Below are the densities of states near the Fermi level of 6 crystals of space group P-3m1. We calculated them with PBE, using GPAW 26.7.0. The geometries come from an earlier relaxation with PBE+D3(BJ). Unlike the other values, the mean atomic mass is simply worked out from the formula.

| crystal | DOS within 0.2 eV of the Fermi level (states/eV per atom) | mean atomic mass (u) |
|---|---|---|
| PtSb2 | 0.508 | 146.20 |
| PtSnTe4 | 0.465 | 137.36 |
| PtAs2 | 0.411 | 114.97 |
| NbTeSe | 0.993 | 99.83 |
| PtP2 | 0.347 | 85.68 |
| LiMo3S6 | 0.561 | 48.72 |

Sorting by density of states near the Fermi level does not sort by mean atomic mass. In this set they seem unrelated. Going down a group gives a clean trend here: PtP2 0.347 states/eV per atom, PtAs2 0.411 states/eV per atom, PtSb2 0.508 states/eV per atom. The density of states near the Fermi level increases each time.